Calculated defect formation energy and density of states near the Fermi level of hydrogen interstitials

This table holds 11 hydrogen interstitials. The defect formation energy and density of states near the Fermi level shown for each were calculated with PBE in VASP 6.6.1.

| crystal | crystal structure | defect | defect formation energy (eV) | DOS within 0.4 eV of the Fermi level (states/eV per atom) |
|---|---|---|---|---|
| FeNi3 | Cu3Au type | H interstitial, cell of 33 atoms | 0.121 | 0.86 |
| Nb2W | P-3m1 | H interstitial, +1% biaxial strain in the (0001) plane, cell of 28 atoms | −0.149 | 0.84 |
| TaCu | R-3m | H interstitial, cell of 33 atoms | −0.156 | 0.72 |
| MnZn3 | Cu3Au type | H interstitial, cell of 33 atoms | 0.448 | 0.53 |
| ZrTi2N3 | P-3m1 | H interstitial, cell of 25 atoms | 1.831 | 0.38 |
| Zn2Pt | antifluorite | H interstitial, cell of 25 atoms | 0.560 | 0.31 |
| TiCoNiSi6 | P3m1 | H interstitial, cell of 37 atoms | 0.464 | 0.30 |
| ZrN | I4/mmm | H interstitial, −3% biaxial strain in the (001) plane, cell of 33 atoms | 1.675 | 0.30 |
| Zr3HfCN3 | R3m | H interstitial, cell of 33 atoms | 1.320 | 0.30 |
| BaSrNb2O6 | P4/mmm | H interstitial, cell of 31 atoms | 1.424 | 0.25 |
| HfTiC2 | R-3m | H interstitial, cell of 29 atoms | 0.648 | 0.16 |

In most cases, the crystals whose density of states near the Fermi level is higher are those whose defect formation energy is lower. Not every pair fits. The defect formation energy of the H interstitial in ZrTi2N3 is higher than that of the H interstitial in HfTiC2 (1.831 eV against 0.648 eV), although the density of states near the Fermi level of the H interstitial in ZrTi2N3 is higher (0.38 states/eV per atom against 0.16 states/eV per atom). The same happens with the H interstitial in FeNi3 and the H interstitial in TaCu. Although the density of states near the Fermi level of the H interstitial in FeNi3 is higher than that of the H interstitial in TaCu (0.86 states/eV per atom and 0.72 states/eV per atom), the defect formation energy of the H interstitial in FeNi3 is higher: 0.121 eV compared with −0.156 eV. A mean defect formation energy of 1.609 eV holds for the 3 crystals that contain zirconium, and one of 0.420 eV for all others. Each defect is neutral, and its energy counts atoms as exchanged with the pure elements.